Table: elastic constant C11 and maximum zone-centre phonon frequency without LO shift of crystals that contain zinc

We ran PBEsol calculations in Quantum ESPRESSO for 11 crystals that contain zinc. The table gives the resulting elastic constant C11 and maximum zone-centre phonon frequency without LO shift for each of them.

| crystal | C11 (GPa) | max. phonon at Γ, no LO shift (cm⁻¹) |
|---|---|---|
| Mg2ZnCdO4 (R-3m) | 269.1 | 595.90 |
| Sc2ZnO4 (R3m) | 265.9 | 660.17 |
| Sc2ZnO4 (spinel) | 242.0 | 622.57 |
| TiZnCu2 (Heusler) | 181.9 | 263.39 |
| TiZn (CsCl type) | 151.1 | 235.24 |
| Zn2TeS (P-4m2) | 109.1 | 264.57 |
| ZnS (zinc blende) | 108.4 | 280.76 |
| Zn2TeSe (P3m1) | 92.0 | 213.68 |
| ZnSe (zinc blende) | 90.4 | 210.24 |
| ZnAg2SnS4 (I-42m) | 78.0 | 331.96 |
| ZnHgSe2 (P3m1) | 77.5 | 207.59 |

Crystals with a higher elastic constant C11 mostly have a higher maximum zone-centre phonon frequency without LO shift as well. TiZn and ZnAg2SnS4 go against this tendency. With an elastic constant C11 of 151.1 GPa, TiZn is above ZnAg2SnS4 (78.0 GPa), while the maximum zone-centre phonon frequency without LO shift of TiZn, 235.24 cm⁻¹, is lower than that of ZnAg2SnS4, 331.96 cm⁻¹.